### Density and mean nearest-neighbour distance of crystals that contain caesium

Here are calculated density and mean nearest-neighbour distance for 11 crystals that contain caesium. The calculations were done with PET-OMat-S+D3(BJ) in UPET. The mean atomic mass is not a calculated result. It follows from the formula.

```
crystal              density (g/cm³)  mean nearest-neighbour distance (Å)  mean atomic mass (u)
CsClO4 (F-43m)                 3.077                                 1.78                    39
Cs2MnH3F3 (Fmm2)               3.609                                 2.05                    42
CsCaBrCl2 (P4/mmm)             3.236                                 2.95                    65
Cs2YAgCl6 (Fm-3m)              3.673                                 2.86                    68
Cs2GePbCl6 (Fm-3m)             3.848                                 2.90                    76
CsF (CsCl type)                5.165                                 3.17                    76
CsK2Sb (Heusler)               3.516                                 3.71                    83
CsRbPb2Cl6 (P4/mmm)            3.885                                 3.05                    85
Cs2SnPbBr6 (P4/m)              4.505                                 3.10                   107
CsGeI3 (P4/mbm)                4.722                                 3.16                   117
CsAu (CsCl type)               7.162                                 3.68                   165
```

Of all entries, CsK2Sb has the largest mean nearest-neighbour distance, at 3.71 Å, and CsClO4 has the smallest, at 1.78 Å. I see a general tendency for a larger mean nearest-neighbour distance to go with a higher mean atomic mass. One case against the trend: for CsK2Sb the mean nearest-neighbour distance is 3.71 Å and the mean atomic mass is 83 u, for CsGeI3 the mean nearest-neighbour distance is 3.16 Å and the mean atomic mass is 117 u. The larger mean nearest-neighbour distance here comes with the lower mean atomic mass. CsK2Sb and CsAu are close in mean nearest-neighbour distance, at 3.71 Å and 3.68 Å, yet their mean atomic masses are 83 u and 165 u.